Using UPET 0.3.1 with PET-MAD-S 1.6, we calculated the shear modulus, density, elastic constant C13 and transverse speed of sound for 9 crystals of space group I-4. The table shows what came out.

\begin{tabular}{lrrrr}
\hline
crystal & shear modulus (GPa) & density (g/cm³) & C13 (GPa) & transverse speed of sound (km/s) \\
\hline
Hg5Te4Se & 11.6 & 7.698 & 35.8 & 1.229 \\
Mg2GeSnP4 & 29.3 & 3.192 & 51.1 & 3.030 \\
Al4GaAs5 & 40.0 & 4.003 & 49.4 & 3.159 \\
LiAl2AgS4 & 22.0 & 2.992 & 46.9 & 2.709 \\
Al4GaN5 & 127.9 & 3.869 & 145.1 & 5.749 \\
Al4GaP5 & 47.9 & 2.697 & 58.5 & 4.214 \\
Al4GaSb5 & 26.4 & 4.437 & 39.1 & 2.437 \\
GaPO4 & 20.3 & 3.077 & 23.2 & 2.570 \\
NaInW2O8 & 21.9 & 7.326 & 65.8 & 1.729 \\
\hline
\end{tabular}

Al4GaN5 has the highest elastic constant C13 here, 145.1 GPa, while GaPO4 has the lowest elastic constant C13, 23.2 GPa. On the whole, the elastic constant C13 goes up with the shear modulus: where the shear modulus is higher, the elastic constant C13 tends to be higher too. Not every pair fits. Al4GaAs5 has a shear modulus of 40.0 GPa and NaInW2O8 one of 21.9 GPa, so the shear modulus of Al4GaAs5 is higher, but the elastic constant C13 of Al4GaAs5 is lower: 49.4 GPa, compared with 65.8 GPa for NaInW2O8.